## Computed longitudinal speed of sound and maximum zone-centre phonon frequency without LO shift across crystals of space group Cmcm

For 12 crystals of space group Cmcm, the longitudinal speed of sound and maximum zone-centre phonon frequency without LO shift were calculated with SevenNet-0 using SevenNet. The results are given below.

```
crystal,longitudinal speed of sound (km/s),"max. phonon at Γ, no LO shift (cm⁻¹)"
ThRbCuS3,2.992,308.5
ThNaCuS3,3.245,300.8
BaSO4,4.169,1038.3
TaCrO4,4.665,923.2
GdCN2F,4.886,2039.2
Ni2W,5.004,221.0
Rh2W,5.006,202.2
MgMoO4,5.103,908.6
MgHf2O5,5.565,689.1
CaRuO3,6.288,527.2
Sc2SnO5,7.152,711.8
MgGe2O5,7.387,821.5
```

The longitudinal speed of sound varies without clear dependence on the maximum zone-centre phonon frequency without LO shift in this table.